Calculations with SevenNet-l3i5, run in SevenNet 0.13.0, provide the bulk modulus and Young's modulus of the 11 crystals of space group I4/mmm that contain oxygen listed below.

| crystal | bulk modulus (GPa) | Young's modulus (GPa) |
|---|---|---|
| Ba4ZrTiSn2O12 | 147.55 | 227.72 |
| Hf2TiN2O | 244.53 | 224.89 |
| K4TaBiSb2O12 | 119.37 | 224.30 |
| Ba4TiNbSn2O12 | 129.24 | 207.54 |
| Mg4CdO5 | 150.55 | 202.10 |
| Sr2SiO4 | 130.38 | 181.37 |
| Ce2CuO4 | 125.60 | 113.96 |
| Ca2In2O5 | 78.88 | 96.44 |
| Na2Ta2S5O | 99.75 | 93.50 |
| Sr4Sb2O | 37.63 | 47.51 |
| K2Na2I2O | 16.97 | 18.63 |

The Young's modulus is highest for Ba4ZrTiSn2O12, with 227.72 GPa, and lowest for K2Na2I2O, with 18.63 GPa. As a rule, those crystals whose Young's modulus is higher also have a bulk modulus that is higher.

An exception is K4TaBiSb2O12 compared with Sr2SiO4. Its Young's modulus is higher: 224.30 GPa versus 181.37 GPa. Its bulk modulus is lower: 119.37 GPa versus 130.38 GPa. Splitting the table into the 3 crystals that contain titanium and the remainder gives mean Young's moduli of 220.05 GPa and 122.23 GPa, respectively.